**Table of volume per atom, density and formation energy for crystals that contain niobium**

This table contains 14 crystals that contain niobium with their volume per atom, density and formation energy, calculated with MACE-MPA-0 in MACE 0.3.16. The column for mean atomic mass is computed from the formula alone.

<table>
<tr><th>crystal</th><th>volume per atom (Å³)</th><th>mean atomic mass (u)</th><th>density (g/cm³)</th><th>formation energy (eV/atom)</th></tr>
<tr><td>Nb7W (Im-3m)</td><td>17.9</td><td>104.27</td><td>9.7</td><td>-0.02</td></tr>
<tr><td>TaNbGa6 (Cmme)</td><td>15.7</td><td>86.52</td><td>9.1</td><td>-0.25</td></tr>
<tr><td>Lu3NbO7 (Cmcm)</td><td>12.7</td><td>66.35</td><td>8.7</td><td>-3.48</td></tr>
<tr><td>Nb2V2WC5 (R-3m)</td><td>10.3</td><td>53.16</td><td>8.6</td><td>-0.34</td></tr>
<tr><td>TiNbMo2 (P2/m)</td><td>16.4</td><td>83.17</td><td>8.4</td><td>-0.09</td></tr>
<tr><td>Hf2TiNbO8 (P-42m)</td><td>10.8</td><td>52.15</td><td>8.0</td><td>-3.28</td></tr>
<tr><td>Nb2CN (Imm2)</td><td>11.3</td><td>52.96</td><td>7.8</td><td>-0.59</td></tr>
<tr><td>Nb3VN4 (P-6m2)</td><td>10.4</td><td>48.21</td><td>7.7</td><td>-1.00</td></tr>
<tr><td>NbCrC2 (P-6m2)</td><td>10.0</td><td>42.23</td><td>7.0</td><td>0.00</td></tr>
<tr><td>ScNbGa2 (P4/mmm)</td><td>17.5</td><td>69.33</td><td>6.6</td><td>-0.42</td></tr>
<tr><td>Nb3NiSi4 (Pm)</td><td>14.6</td><td>56.22</td><td>6.4</td><td>-0.48</td></tr>
<tr><td>Li2TaNbO6 (Fm-3m)</td><td>12.6</td><td>38.37</td><td>5.1</td><td>-2.60</td></tr>
<tr><td>SrLi2Nb2Se7 (I4/mmm)</td><td>23.1</td><td>70.01</td><td>5.0</td><td>-0.91</td></tr>
<tr><td>TaNbSbAsO10 (Amm2)</td><td>16.5</td><td>45.04</td><td>4.5</td><td>-2.02</td></tr>
</table>

Of all entries, SrLi2Nb2Se7 has the largest volume per atom, at 23.1 Å³, and NbCrC2 the smallest, at 10.0 Å³. A higher mean atomic mass mostly goes with a larger volume per atom. Lu3NbO7 departs from the tendency relative to TaNbSbAsO10: mean atomic mass 66.35 u against 45.04 u, volume per atom 12.7 Å³ against 16.5 Å³. Its volume per atom is thus smaller although its mean atomic mass is higher. With mean atomic mass values of 69.33 u and 70.01 u, ScNbGa2 and SrLi2Nb2Se7 are close in mean atomic mass. Their volume per atom differs clearly: 17.5 Å³ against 23.1 Å³.